The table lists shear modulus and elastic constant C44 for 9 crystals that contain ruthenium, all calculated with PET-OMat-S in UPET.

| crystal | shear modulus (GPa) | C44 (GPa) |
|---|---|---|
| TiTaCo3Ru3 (P4mm) | 93.23 | 135.59 |
| ZrCoRuSi2 (I-4m2) | 87.93 | 85.66 |
| Nb2AgRu3 (R-3m) | 78.11 | 77.45 |
| Ru4SiGe (P-6) | 70.32 | 111.60 |
| Zr2RuC (P6_3/mmc) | 59.20 | 37.81 |
| Ni2Ru2SiGe (P3m1) | 57.74 | 59.70 |
| Tl3Ru (P4_2/mnm) | 32.57 | 41.56 |
| YZrCu2Ru2 (P3m1) | 27.36 | 22.94 |
| PdRuSi4 (P4/mmm) | 17.74 | 23.83 |

The highest elastic constant C44 in the table is that of TiTaCo3Ru3 (135.59 GPa), the lowest that of YZrCu2Ru2 (22.94 GPa). Most crystals with a higher elastic constant C44 have a higher shear modulus too, but the trend is not strict. Compare Ru4SiGe with ZrCoRuSi2: Ru4SiGe has the higher elastic constant C44 (111.60 GPa against 85.66 GPa) but the lower shear modulus (70.32 GPa against 87.93 GPa).

Caution: some of these crystals exist only on paper, and the calculations cannot tell which of them can be made.